### Calculated defect formation energy and density of states near the Fermi level for point defects in crystals that contain titanium

Calculated values of the defect formation energy and density of states near the Fermi level for 9 point defects in crystals that contain titanium are collected in the table. The calculations used PBEsol in GPAW.

| crystal | crystal structure | defect | defect formation energy (eV) | DOS within 0.4 eV of the Fermi level (states/eV per atom) |
|---|---|---|---|---|
| HfTiC2 | R-3m | Ti vacancy, cell of 27 atoms | 9.324 | 0.278 |
| Hf3Ti4TaSi8 | Pm | Ti vacancy (site 3 of 4), cell of 31 atoms | 3.359 | 0.406 |
| La2TiMoN4 | P-6m2 | C interstitial, cell of 33 atoms | 3.200 | 0.287 |
| MgTiCo6C2 | P4/mmm | Ti-on-Mg antisite, cell of 40 atoms | −0.830 | 0.614 |
| HfTi3Si4 | Pm | Si vacancy (site 4 of 4), cell of 31 atoms | 2.941 | 0.516 |
| TiTaNbC3 | Imm2 | Nb-on-Ti antisite, cell of 30 atoms | 0.754 | 0.315 |
| TiAl2Cu | P4/mmm | Al-on-Ti antisite, cell of 32 atoms | 0.398 | 0.431 |
| TiPdGe | P-62m | C interstitial, cell of 28 atoms | 1.616 | 0.583 |
| Ti2Si3Ge | C2 | Si-on-Ti antisite (next to 3 Ge and 7 Si), cell of 36 atoms | 4.166 | 0.395 |

On the whole, the density of states near the Fermi level is lower where the defect formation energy is higher. The tendency does not hold for the Ti vacancy in Hf3Ti4TaSi8 and the Nb-on-Ti antisite in TiTaNbC3: the Ti vacancy in Hf3Ti4TaSi8 has the higher defect formation energy, 3.359 eV against 0.754 eV, but a higher density of states near the Fermi level, 0.406 states/eV per atom against 0.315 states/eV per atom. The defect formation energy ranges from −0.830 eV for the Ti-on-Mg antisite in MgTiCo6C2 to 9.324 eV for the Ti vacancy in HfTiC2. The 3 crystals that contain hafnium have a mean defect formation energy of 5.208 eV. For the others, the mean is 1.551 eV.

For the defect energies, atoms are taken from or given to the pure elements, and the defects carry no charge.